Below you find the ionisation energy, electron affinity and mean nearest-neighbour distance for 13 films that contain sodium. The numbers are calculated values. We used r2SCAN in VASP 6.6.1.

```json
[
  {"crystal": "Na3P(10-10)", "crystal structure": "P6_3/mmc", "film": "4.3 Å", "ionisation energy (eV)": 2.224, "electron affinity (eV)": 2.002, "mean nearest-neighbour distance (Å)": 2.64},
  {"crystal": "NaMgSb(001)", "crystal structure": "P4/nmm", "film": "7.6 Å", "ionisation energy (eV)": 3.271, "electron affinity (eV)": 1.500, "mean nearest-neighbour distance (Å)": 3.07},
  {"crystal": "Na2PtC2(11-20)", "crystal structure": "P-3m1", "film": "6.8 Å", "ionisation energy (eV)": 3.649, "electron affinity (eV)": 3.535, "mean nearest-neighbour distance (Å)": 1.90},
  {"crystal": "BaNa2S2(11-20)", "crystal structure": "P-3m1", "film": "13.6 Å", "ionisation energy (eV)": 4.547, "electron affinity (eV)": 1.523, "mean nearest-neighbour distance (Å)": 2.83},
  {"crystal": "Na2Se(110)", "crystal structure": "antifluorite", "film": "4.8 Å", "ionisation energy (eV)": 4.556, "electron affinity (eV)": 1.908, "mean nearest-neighbour distance (Å)": 2.83},
  {"crystal": "NaCrS2(11-20)", "crystal structure": "R-3m", "film": "7.1 Å", "ionisation energy (eV)": 4.572, "electron affinity (eV)": 4.046, "mean nearest-neighbour distance (Å)": 2.44},
  {"crystal": "RbNaF2(110)", "crystal structure": "P4/mmm", "film": "7.9 Å", "ionisation energy (eV)": 5.760, "electron affinity (eV)": 0.543, "mean nearest-neighbour distance (Å)": 2.44},
  {"crystal": "NaLuS2(11-20)", "crystal structure": "R-3m", "film": "3.9 Å", "ionisation energy (eV)": 5.996, "electron affinity (eV)": 2.435, "mean nearest-neighbour distance (Å)": 2.58},
  {"crystal": "NaNO2(110)", "crystal structure": "Imm2", "film": "9.1 Å", "ionisation energy (eV)": 5.999, "electron affinity (eV)": 3.133, "mean nearest-neighbour distance (Å)": 1.55},
  {"crystal": "NaMoF6(001)", "crystal structure": "Fm-3m", "film": "4.2 Å", "ionisation energy (eV)": 6.019, "electron affinity (eV)": 5.331, "mean nearest-neighbour distance (Å)": 1.93},
  {"crystal": "NaBiF4(11-20)", "crystal structure": "R-3m", "film": "8.0 Å", "ionisation energy (eV)": 6.676, "electron affinity (eV)": 1.842, "mean nearest-neighbour distance (Å)": 2.24},
  {"crystal": "NaSbO3(11-20)", "crystal structure": "R-3", "film": "5.3 Å", "ionisation energy (eV)": 7.048, "electron affinity (eV)": 4.181, "mean nearest-neighbour distance (Å)": 1.99},
  {"crystal": "NaIO4(001)", "crystal structure": "I4_1/a", "film": "14.7 Å", "ionisation energy (eV)": 8.699, "electron affinity (eV)": 5.944, "mean nearest-neighbour distance (Å)": 1.89}
]
```

NaMgSb(001) has the largest mean nearest-neighbour distance in the table, at 3.07 Å. NaNO2(110) has the smallest mean nearest-neighbour distance, at 1.55 Å. In most cases a larger electron affinity goes with a smaller mean nearest-neighbour distance. Na2Se(110) and RbNaF2(110) break the pattern. Na2Se(110) has the larger electron affinity, at 1.908 eV against 0.543 eV. Its mean nearest-neighbour distance, 2.83 Å, is larger than the 2.44 Å of RbNaF2(110).